Computed band gaps for a set of crystals that contain zinc

Using SIESTA with vdW-DF-cx, we calculated the band gaps of 14 crystals that contain zinc. The table summarizes the values. The calculations were performed on crystal structures previously relaxed with PBEsol. Unlike the other columns, the mean atomic mass comes from the formula alone, not from the calculations.

\begin{tabular}{lrrr}
\hline
crystal & structure & band gap (eV) & mean atomic mass (u) \\
\hline
ZnCo2Ge & Heusler & 0.0 & 64.0 \\
ZnHgSeO & P3m1 & 0.0 & 90.2 \\
Zn2NiPt & Pmmm & 0.0 & 96.1 \\
ZnCu6Bi & P-6m2 & 0.0 & 82.0 \\
ZnCd3Se4 & Cmmm & 0.0 & 89.8 \\
Ta3Zn & Pmm2 & 0.0 & 152.1 \\
NaZnAs & P4/nmm & 0.6 & 54.4 \\
MgZn3O4 & Cm & 1.5 & 35.6 \\
ZnGeO3 & R32 & 1.6 & 37.2 \\
La2MnZnO6 & R-3 & 1.7 & 49.4 \\
MgZnO2 & C2/m & 2.3 & 30.4 \\
Zn2SiGeN4 & P2\_1 & 2.9 & 35.9 \\
ZnSiN2 & Pna2\_1 & 3.6 & 30.4 \\
ZnCl2 & Pna2\_1 & 4.5 & 45.4 \\
\hline
\end{tabular}

In most cases, a higher mean atomic mass goes together with a smaller band gap. One exception: ZnCl2 has a higher mean atomic mass than MgZn3O4 (45.4 u against 35.6 u), while the band gap of ZnCl2 is larger (4.5 eV against 1.5 eV).